This entry covers 16 crystals that contain sulfur. Their volume per atom and density come from Stillinger-Weber calculations run in LAMMPS 22 Jul 2025. The mean atomic mass needs no calculation, since the formula alone fixes it.

| crystal | structure | mean atomic mass (u) | volume per atom (Å³) | density (g/cm³) |
|---|---|---|---|---|
| Zn2Cd5Se6S | R3m | 85.6 | 25.7 | 5.522 |
| Cd5Te3SeS | Pm | 105.6 | 30.7 | 5.709 |
| ZnCd5S6 | P3m1 | 68.3 | 23.9 | 4.750 |
| Cd5Te2S3 | I-4m2 | 91.3 | 28.2 | 5.376 |
| Hg4TeSeS2 | Amm2 | 134.1 | 27.8 | 8.010 |
| Hg4TeSeS2 | Pm | 134.1 | 27.8 | 8.023 |
| Cd8Te4Se3S | P3m1 | 104.9 | 30.3 | 5.744 |
| Zn7HgSe4S4 | Pm | 68.9 | 22.1 | 5.187 |
| Cd6TeSe2S3 | P3m1 | 88.0 | 27.1 | 5.385 |
| Hg3Se2S | I-4m2 | 132.0 | 27.1 | 8.088 |
| Zn4Hg2SeS5 | P3m1 | 75.2 | 21.8 | 5.717 |
| Hg4TeSeS2 | P1 | 134.1 | 27.8 | 8.008 |
| ZnCdSeS | P3m1 | 72.2 | 23.6 | 5.081 |
| Cd5HgSeS5 | Cm | 83.5 | 25.4 | 5.469 |
| CdHgS2 | Pca2_1 | 94.3 | 25.0 | 6.267 |
| Zn4SeS3 | Amm2 | 54.6 | 20.8 | 4.365 |

A larger volume per atom tends to come with a higher mean atomic mass in this table. It does not hold for Cd5Te2S3 and Hg3Se2S. Here the crystal with the larger volume per atom, Cd5Te2S3 (28.2 Å³ against 27.1 Å³), is also the one whose mean atomic mass is lower (91.3 u against 132.0 u). Likewise, Cd5Te3SeS does not follow the pattern relative to Hg4TeSeS2 (Amm2). Its volume per atom is larger (30.7 Å³, compared with 27.8 Å³ for Hg4TeSeS2 (Amm2)), and yet its mean atomic mass of 105.6 u is lower than the value of 134.1 u for Hg4TeSeS2 (Amm2).